# Table of effective hole mass and density for crystals that contain cadmium

Calculations with WC in SIESTA provided the effective hole mass and density of the 8 crystals that contain cadmium listed here.

| crystal | structure | hole mass (mₑ) | density (g/cm³) |
|---|---|---|---|
| Mg3CdSe2S2 | Pm | 0.639 | 3.326 |
| MgZn2CdSeS3 | Cm | 0.406 | 4.152 |
| MgCd3Te4 | Amm2 | 0.203 | 5.279 |
| MgZn2CdTe4 | P3m1 | 0.255 | 5.136 |
| AlCdS2Cl | P2/m | 1.139 | 3.555 |
| ZnCd2HgS4 | Cm | 0.303 | 5.536 |
| Cd8Se3S5 | P3m1 | 0.327 | 5.239 |
| MgCdO2 | P-4m2 | 0.574 | 4.952 |

In general, the effective hole mass is smaller where the density is higher. The tendency fails for AlCdS2Cl and Mg3CdSe2S2. Although AlCdS2Cl has the higher density, 3.555 g/cm³ against 3.326 g/cm³, its effective hole mass of 1.139 mₑ is larger than the 0.639 mₑ of Mg3CdSe2S2. The largest effective hole mass belongs to AlCdS2Cl (1.139 mₑ). The smallest belongs to MgCd3Te4 (0.203 mₑ).

Not all of these crystals are necessarily accessible in practice. The calculations do not address this, and some structures are purely hypothetical.